### Calculated Fermi velocity and net spin moment per atom: crystals of space group R-3m

The table below collects the Fermi velocity and net spin moment per atom for 15 crystals of space group R-3m, computed with PBE in FLEUR MaX-R8.1. Just so it's clear where the structures come from, they had been relaxed with PBEsol beforehand, not with the method used for these values. The mean atomic mass column isn't a calculated result, since it simply follows from the formula.

| crystal | mean atomic mass (u) | mean Fermi velocity (×10⁵ m/s) | net moment per atom (μB) |
|---|---|---|---|
| FeAu | 126 | 3.78 | 1.43 |
| Co2PtRh | 104 | 3.37 | 1.11 |
| CoAu | 128 | 3.17 | 0.88 |
| Co2RhRu | 80 | 3.52 | 0.68 |
| AlCo2Rh | 62 | 2.30 | 0.57 |
| Ni3Pt | 93 | 2.74 | 0.57 |
| NiPt | 127 | 3.40 | 0.49 |
| CrMoC2 | 43 | 3.77 | 0.40 |
| CoCu2Ag | 73 | 4.30 | 0.40 |
| MnW3 | 152 | 4.51 | 0.31 |
| Al3Co | 35 | 5.10 | 0.12 |
| NiAg | 83 | 3.23 | 0.12 |
| Gd2SeS | 106 | 3.00 | 0.00 |
| Mn2TeS | 67 | 2.32 | 0.00 |
| Gd2PSe | 106 | 4.15 | 0.00 |

If we look down the Fermi velocity column, Al3Co has the highest Fermi velocity, 5.10 ×10⁵ m/s, while AlCo2Rh has the lowest Fermi velocity, 2.30 ×10⁵ m/s. There is no obvious connection in this table between the net spin moment per atom of a crystal and its Fermi velocity.